# Defect formation energy, maximum gap near the Fermi level and maximum shift of a host atom of point defects in crystals that contain aluminium

Listed here are 19 point defects in crystals that contain aluminium together with their defect formation energy, maximum gap near the Fermi level and maximum shift of a host atom. The values come from PBEsol calculations run in the unnamed plane-wave code.

```json
[
  {"crystal": "Al5GaP6", "crystal structure": "Cm", "defect": "Ga-on-Al antisite (site 3 of 5), cell of 48 atoms", "defect formation energy (eV)": 0.36, "max. gap near the Fermi level (eV)": 1.454, "max. shift of a host atom (Å)": 0.00},
  {"crystal": "YAlO3", "crystal structure": "Imma", "defect": "O vacancy (5-fold site), cell of 39 atoms", "defect formation energy (eV)": 6.56, "max. gap near the Fermi level (eV)": 2.593, "max. shift of a host atom (Å)": 0.04},
  {"crystal": "ScAlO3", "crystal structure": "R3c", "defect": "O vacancy, cell of 69 atoms", "defect formation energy (eV)": 6.61, "max. gap near the Fermi level (eV)": 2.658, "max. shift of a host atom (Å)": 0.05},
  {"crystal": "Al2GaN3", "crystal structure": "Cmc2_1", "defect": "Ga-on-Al antisite (site 2 of 2), cell of 48 atoms", "defect formation energy (eV)": 1.79, "max. gap near the Fermi level (eV)": 3.212, "max. shift of a host atom (Å)": 0.05},
  {"crystal": "Li3Al2GaO6", "crystal structure": "C2/m", "defect": "Ga-on-Al antisite, cell of 48 atoms", "defect formation energy (eV)": 3.02, "max. gap near the Fermi level (eV)": 5.056, "max. shift of a host atom (Å)": 0.06},
  {"crystal": "AlGa3O6", "crystal structure": "R3", "defect": "Ga-on-Al antisite, cell of 40 atoms", "defect formation energy (eV)": 2.95, "max. gap near the Fermi level (eV)": 3.242, "max. shift of a host atom (Å)": 0.06},
  {"crystal": "Al4Ga4As3P5", "crystal structure": "Cm", "defect": "As-on-P antisite (site 1 of 5), cell of 32 atoms", "defect formation energy (eV)": 0.22, "max. gap near the Fermi level (eV)": 1.147, "max. shift of a host atom (Å)": 0.08},
  {"crystal": "Y3Sc2Al3O12", "crystal structure": "Ia-3d", "defect": "Y-on-Sc antisite, cell of 80 atoms", "defect formation energy (eV)": 0.62, "max. gap near the Fermi level (eV)": 4.298, "max. shift of a host atom (Å)": 0.11},
  {"crystal": "Al2SbP", "crystal structure": "R3m", "defect": "P-on-Al antisite (next to 3 P and 1 Sb), cell of 28 atoms", "defect formation energy (eV)": 2.32, "max. gap near the Fermi level (eV)": 0.364, "max. shift of a host atom (Å)": 0.13},
  {"crystal": "AlGaInSb2P", "crystal structure": "C222_1", "defect": "Sb-on-P antisite, cell of 24 atoms", "defect formation energy (eV)": 0.50, "max. gap near the Fermi level (eV)": 0.219, "max. shift of a host atom (Å)": 0.21},
  {"crystal": "Sc3Al3GaIn4BN12", "crystal structure": "P3", "defect": "Li interstitial, cell of 25 atoms", "defect formation energy (eV)": 0.94, "max. gap near the Fermi level (eV)": 1.039, "max. shift of a host atom (Å)": 0.23},
  {"crystal": "TaAlO4", "crystal structure": "Pbcn", "defect": "Ta-on-Al antisite, cell of 48 atoms", "defect formation energy (eV)": 3.33, "max. gap near the Fermi level (eV)": 2.755, "max. shift of a host atom (Å)": 0.24},
  {"crystal": "Na3LiAl4O8", "crystal structure": "C2", "defect": "O vacancy (site 3 of 4), cell of 31 atoms", "defect formation energy (eV)": 6.01, "max. gap near the Fermi level (eV)": 2.760, "max. shift of a host atom (Å)": 0.40},
  {"crystal": "Na2AlNiF7", "crystal structure": "Imma", "defect": "Li interstitial, cell of 45 atoms", "defect formation energy (eV)": -0.69, "max. gap near the Fermi level (eV)": 1.296, "max. shift of a host atom (Å)": 0.49},
  {"crystal": "AlGa2InO6", "crystal structure": "Cm", "defect": "O vacancy (next to 1 Al, 2 Ga and 1 In), cell of 29 atoms", "defect formation energy (eV)": 3.68, "max. gap near the Fermi level (eV)": 1.837, "max. shift of a host atom (Å)": 0.53},
  {"crystal": "ScAlN2", "crystal structure": "P3m1", "defect": "O interstitial, cell of 37 atoms", "defect formation energy (eV)": -0.65, "max. gap near the Fermi level (eV)": 2.927, "max. shift of a host atom (Å)": 0.63},
  {"crystal": "Al3Ga2InN6", "crystal structure": "Cm", "defect": "O interstitial, cell of 37 atoms", "defect formation energy (eV)": 1.10, "max. gap near the Fermi level (eV)": 1.974, "max. shift of a host atom (Å)": 0.66},
  {"crystal": "AlIn2Cu3O6", "crystal structure": "C2/m", "defect": "O vacancy (next to 2 Al, 1 Cu and 1 In), cell of 35 atoms", "defect formation energy (eV)": 4.07, "max. gap near the Fermi level (eV)": 1.178, "max. shift of a host atom (Å)": 0.68},
  {"crystal": "AlIn5As6", "crystal structure": "Cm", "defect": "As vacancy (site 3 of 6), cell of 35 atoms", "defect formation energy (eV)": 2.93, "max. gap near the Fermi level (eV)": 0.308, "max. shift of a host atom (Å)": 0.93}
]
```

Of all entries, the Li interstitial in Na2AlNiF7 shows the lowest defect formation energy, −0.69 eV, while the O vacancy in ScAlO3 shows the highest, 6.61 eV. In this table, the maximum gap near the Fermi level and the defect formation energy show no clear relation to each other. The mean defect formation energy is 4.09 eV among the 9 crystals that contain oxygen and 0.88 eV among those that do not.

All defects are taken as neutral. Their energies refer to atoms exchanged with the pure elements.